Using PBE+D3(BJ) in GPAW 26.7.0, we calculated the maximum atomic spin moments of 10 crystals that contain sulfur, and the results are listed below. For mean atomic mass, the formula is all that is needed, so this column is not a calculated property.

\begin{tabular}{lrrr}
\hline
crystal & structure & mean atomic mass (u) & max. spin moment of an atom (μB) \\
\hline
VS2 & Pa-3 & 38.4 & 2.273 \\
Ti2V2SeS7 & Pm & 41.8 & 0.744 \\
ZrHfV2S8 & P2/m & 52.3 & 1.022 \\
VPtSn2S8 & P2 & 61.7 & 1.116 \\
V4Te2Se3S3 & Pm & 66.0 & 0.744 \\
V4Te3Se2S3 & P3m1 & 70.1 & 0.801 \\
HfVSe2S2 & P-3m1 & 75.2 & 1.166 \\
VW3Se4S4 & P3m1 & 87.2 & 0.718 \\
Re3WSe4S4 & P-6m2 & 98.9 & 0.164 \\
Re2W2Te3SeS4 & Pm & 110.8 & 0.242 \\
\hline
\end{tabular}

In most cases, the crystals with a larger maximum atomic spin moment show a lower mean atomic mass. Exceptions exist. Take HfVSe2S2: its maximum atomic spin moment, 1.166 μB, is larger than that of Ti2V2SeS7, 0.744 μB. Yet its mean atomic mass, 75.2 u, is higher than that of Ti2V2SeS7, 41.8 u. At the top end of the maximum atomic spin moment range sits VS2 with 2.273 μB, and at the bottom end sits Re3WSe4S4 with 0.164 μB.